**Crystals that contain gold compared by elastic constant C13, mean nearest-neighbour distance and minimum optical phonon frequency**

The table below lists the elastic constant C13, mean nearest-neighbour distance and minimum optical phonon frequency of 11 crystals that contain gold, all calculated with PET-OMAD-S in UPET.

```
crystal            C13 (GPa)  mean nearest-neighbour distance (Å)  min. optical phonon at Γ (cm⁻¹)
Lu4Ag2AuPt (R-3m)         69                               2.9696                             42.7
In3Au2Sb (R3m)            65                               2.8373                             22.3
AgAu2Sn (P-6m2)           76                               2.7487                             78.4
LiAuSn2 (P-3m1)           15                               2.7347                            100.2
CuAu2Sn3 (P-3m1)          63                               2.6994                             32.8
LiAu2 (CdI2 type)         58                               2.6769                             18.0
Li4AlAu2Pb (R3m)          33                               2.6627                             44.9
Cu3AuSn4 (P-6m2)          58                               2.6045                             32.2
Al2CuAu (P-3m1)           79                               2.5104                            100.0
KAu3IN (P3m1)             12                               2.3890                             34.9
AuBS2 (I-42d)             88                               2.0759                             19.6
```

We looked for a connection between the minimum optical phonon frequency and the elastic constant C13 in these data, but there is no clear one. The 3 crystals that contain lithium have a mean elastic constant C13 of 35 GPa. The others average 64 GPa. Of all the crystals in the table, AuBS2 has the highest elastic constant C13 at 88 GPa, while KAu3IN has the lowest elastic constant C13 at 12 GPa. The minimum optical phonon frequency of LiAuSn2, 100.2 cm⁻¹, is very close to that of Al2CuAu, 100.0 cm⁻¹. Their elastic constant C13 is not: 15 GPa for LiAuSn2 and 79 GPa for Al2CuAu. Keep in mind that these calculations say nothing about whether every crystal here can be made, and some are known only on paper.